For 8 point defects in crystals that contain tellurium, the maximum shift of a host atom and maximum gap near the Fermi level listed here were obtained from calculations with rev-vdW-DF2, carried out in CP2K 2026.2.

| crystal | crystal structure | defect | max. shift of a host atom (Å) | max. gap near the Fermi level (eV) |
|---|---|---|---|---|
| WMoTe2Se2 | P-6m2 | Se vacancy, cell of 23 atoms | 0.1 | 0.241 |
| SnSb2Te4 | R-3m | Te vacancy (3-fold site), cell of 27 atoms | 0.2 | 0.269 |
| LiSbTe2 | P-3m1 | Sb-on-Te antisite, cell of 36 atoms | 0.1 | 0.352 |
| Ge2PbTe2Se | P3m1 | Te vacancy (6-fold site), cell of 23 atoms | 0.9 | 0.396 |
| Ge2TeS | R3m | S vacancy, cell of 27 atoms | 0.1 | 0.449 |
| Ge2Sb2Te5 | P-3m1 | Sb vacancy, cell of 35 atoms | 0.3 | 0.456 |
| SnPbTeSe | R3m | Pb vacancy, cell of 27 atoms | 0.2 | 0.510 |
| WMoTe4 | P-6m2 | Mo-on-W antisite, cell of 24 atoms | 0.0 | 0.755 |

The values of maximum gap near the Fermi level lie between 0.241 eV, found for the Se vacancy in WMoTe2Se2, and 0.755 eV, found for the Mo-on-W antisite in WMoTe4. Comparison of the maximum gap near the Fermi level with the maximum shift of a host atom reveals no consistent tendency in either direction.